The table below lists the substitution energy and distance to the site's neighbours of 8 lead-doped crystals that contain selenium, all calculated with PET-OMat-S in UPET.

| crystal | crystal structure | defect | substitution energy (eV) | mean distance to neighbours (Å) |
|---|---|---|---|---|
| BiSb3Te4Se2 | – | Pb-doped, sheet, cell of 20 atoms | -0.268 | 3.134 |
| ScSbTe2Se | – | Pb-doped, sheet, cell of 35 atoms | -0.914 | 3.034 |
| PdSe2 | Pa-3 | Pb-doped, cell of 24 atoms | 0.605 | 2.999 |
| Cr2CdSe4 | spinel | Pb-doped, cell of 28 atoms | 0.934 | 2.889 |
| GaCuSe2 | I-42d | Pb-doped, cell of 32 atoms | 1.289 | 2.888 |
| Al2TeSe | – | Pb-doped, sheet, cell of 36 atoms | 1.087 | 2.867 |
| VCu3Se4 | P-43m | Pb-doped, cell of 32 atoms | 1.220 | 2.840 |
| GaInCdSe4 | I-4 | Pb-doped, cell of 35 atoms | 1.399 | 2.819 |

Where the distance to the site's neighbours is larger, the substitution energy is usually lower. Pb-doped BiSb3Te4Se2 and Pb-doped ScSbTe2Se do not fit the pattern. The distance to the site's neighbours of Pb-doped BiSb3Te4Se2, 3.134 Å, is larger than that of Pb-doped ScSbTe2Se, 3.034 Å, but its substitution energy is higher: -0.268 eV versus -0.914 eV. The defect energies are for neutral defects, with atoms exchanged with the pure elements.